### Distance to the site's neighbours and change in volume per atom of point defects in crystals that contain palladium

The distance to the site's neighbours and change in volume per atom of 10 point defects in crystals that contain palladium were calculated with PBEsol, using the unnamed plane-wave code, and are collected in the table.

```
crystal       crystal structure                                                             defect  mean distance to neighbours (Å)  change in volume (%)
NiPd2IrGe2               P4/nmm                                                           12.5% In                             2.59                 2.452
NiPd                       C2/m                                                           8.33% Ag                             2.67                 2.095
Pd4S                    P-42_1c                                         Se-doped, cell of 40 atoms                             2.46                 0.810
PdPtSi2                  P2_1/m  Au-doped, −3% biaxial strain in the (010) plane, cell of 32 atoms                             2.67                 0.758
Pd                          fcc                                                           6.25% Ta                             2.72                 0.607
CuAg4PdSn2                   Pm                                         Zn-doped, cell of 32 atoms                             2.91                 0.584
Co4Pd3                     C2/m                                                           6.67% Cu                             2.62                -0.752
Fe3Ni4Pd3Pt2               P2/m                                         Mn-doped, cell of 24 atoms                             2.60                -0.915
PdPtTe4                    P2/m                                         Co-doped, cell of 24 atoms                             2.54                -1.338
LuPd3                Cu3Au type                                                           12.5% Ti                             2.76                -1.435
```

The distance to the site's neighbours ranges from 2.46 Å for Se-doped Pd4S to 2.91 Å for Zn-doped CuAg4PdSn2. The table reveals no consistent connection between change in volume per atom and distance to the site's neighbours.